**Computed gap between filled and empty levels and maximum atomic spin moment for point defects in crystals that contain fluorine**

Table 1 lists the gap between filled and empty levels and maximum atomic spin moment of 19 point defects in crystals that contain fluorine. I calculated all values with HSE06 in VASP 6.6.1. The crystal structures were relaxed beforehand with PBEsol.

| crystal | crystal structure | defect | gap between filled and empty levels (eV) | max. spin moment of an atom (μB) |
|---|---|---|---|---|
| LiNbF6 | R-3 | Li vacancy, cell of 31 atoms | 0.000 | 0.101 |
| Mg3CdF8 | Cmcm | Na-doped, cell of 24 atoms | 0.119 | 0.179 |
| SrF2 | I4/mmm | Sr vacancy, −2.25% biaxial strain in the (001) plane, cell of 23 atoms | 0.372 | 0.217 |
| Li4NF | I4_1/a | F interstitial, cell of 25 atoms | 0.000 | 0.264 |
| LuSc2F9 | Cmmm | Lu interstitial, cell of 25 atoms | 1.514 | 0.266 |
| CsAs4F13 | I-4 | O-doped, cell of 36 atoms | 2.402 | 0.277 |
| PbF2 | R-3m | 25% Bi, −3% biaxial strain in the (111) plane | 0.822 | 0.583 |
| PaNa3F8 | I4/mmm | 6.25% O | 3.554 | 0.734 |
| Cs2TiF6 | P-3m1 | 8.33% O | 3.421 | 0.755 |
| NaHF2 | R-3m | Pt-doped, cell of 32 atoms | 3.442 | 0.873 |
| Na2CuF4 | P2_1/c | O interstitial, cell of 29 atoms | 1.853 | 1.012 |
| Mg3NiF8 | P2/m | 12.5% O | 2.762 | 1.793 |
| CaF2 | fluorite | Rh-doped, cell of 24 atoms | 4.403 | 2.616 |
| Cr2Cl3F3 | – | 25% Co, sheet | 1.504 | 3.112 |
| NaCoF4 | Cmmm | 12.5% O | 3.614 | 3.294 |
| Mg3FeF8 | Cmmm | F vacancy (site 1 of 3), cell of 23 atoms | 1.826 | 3.738 |
| FeF2 | P4_2/mnm | F vacancy, cell of 23 atoms | 1.640 | 3.793 |
| MnNi3F8 | P2/m | Mn-on-Ni antisite (site 1 of 2), cell of 24 atoms | 4.241 | 4.614 |
| Mn3NiF8 | P2/m | Ni-on-Mn antisite (site 2 of 2), cell of 24 atoms | 4.335 | 4.645 |

The gap between filled and empty levels and the maximum atomic spin moment broadly go together in this table. A larger gap between filled and empty levels usually comes with a larger maximum atomic spin moment. An exception is PaNa3F8 with 6.25% O: its gap between filled and empty levels of 3.554 eV is larger than that of the F vacancy in FeF2 (1.640 eV), but its maximum atomic spin moment is smaller, 0.734 μB compared with 3.793 μB. The 3 crystals that contain nickel have a mean maximum atomic spin moment of 3.684 μB, compared with 1.363 μB for the remaining ones.